Data on films with (010) faces that contain antimony: minimum direct gap, surface energy and ionisation energy

Listed here are 9 films with (010) faces that contain antimony with their minimum direct gap, surface energy and ionisation energy, all calculated with PBEsol using GPAW 26.7.0.

| crystal | crystal structure | film | minimum direct gap (eV) | surface energy (J/m²) | ionisation energy (eV) |
|---|---|---|---|---|---|
| Ga3SbAs2(010) | Imm2 | 12.4 Å | 0.686 | 0.68 | 4.575 |
| AlGa2SbAs2(010) | Imm2 | 8.3 Å | 0.959 | 0.63 | 4.823 |
| In3SbAsP(010) | Imm2 | 4.4 Å | 0.968 | 0.45 | 4.821 |
| ZnSb(010) | Pbca | 11.5 Å | 0.697 | 0.44 | 4.404 |
| Bi3SbTe4Se2(010) | Cm | 8.6 Å | 0.597 | 0.41 | 4.747 |
| BiSbTe2S(010) | Cm | 8.4 Å | 0.592 | 0.38 | 4.678 |
| BiSbTe4(010) | C2/m | 4.6 Å | 0.420 | 0.30 | 4.007 |
| Sb4Te3S3(010) | Cm | 8.2 Å | 1.005 | 0.26 | 4.990 |
| Tl2BiSbSe4(010) | C2/m | 4.2 Å | 1.568 | 0.24 | 4.879 |

The values of ionisation energy span the interval between BiSbTe4(010), with 4.007 eV, and Sb4Te3S3(010), with 4.990 eV. On the whole, a higher ionisation energy goes with a larger minimum direct gap. Bi3SbTe4Se2(010) is an exception: its ionisation energy is higher than that of ZnSb(010) (4.747 eV against 4.404 eV), yet its minimum direct gap is smaller (0.597 eV against 0.697 eV).